**Densities of states near the Fermi level of crystals that contain silicon**

Using the unnamed code, the densities of states near the Fermi level were calculated at the HISS+SOC level for 7 crystals that contain silicon, and the values are summarised in the following table. The geometries were taken from earlier relaxations performed with r2SCAN. The mean atomic mass is not a calculated quantity but follows directly from the chemical formula.

```
crystal,mean atomic mass (u),DOS within 0.2 eV of the Fermi level (states/eV per atom)
ZrTaVSi6 (P2),54.6,0.19
ZrTaMoSi6 (P2),59.6,0.23
ZrTaNbSi6 (P2),59.3,0.17
ZrTiTaSi6 (P2),54.3,0.22
LaAlSi2 (P-3m1),55.5,0.23
TaWSi2C4 (P3m1),58.6,0.27
TiTaSi2C4 (P3m1),41.6,0.21
```

The highest density of states near the Fermi level in the table is that of TaWSi2C4 (0.27 states/eV per atom), and the lowest is that of ZrTaNbSi6 (0.17 states/eV per atom). We find no evident correlation between the density of states near the Fermi level and the mean atomic mass across these crystals.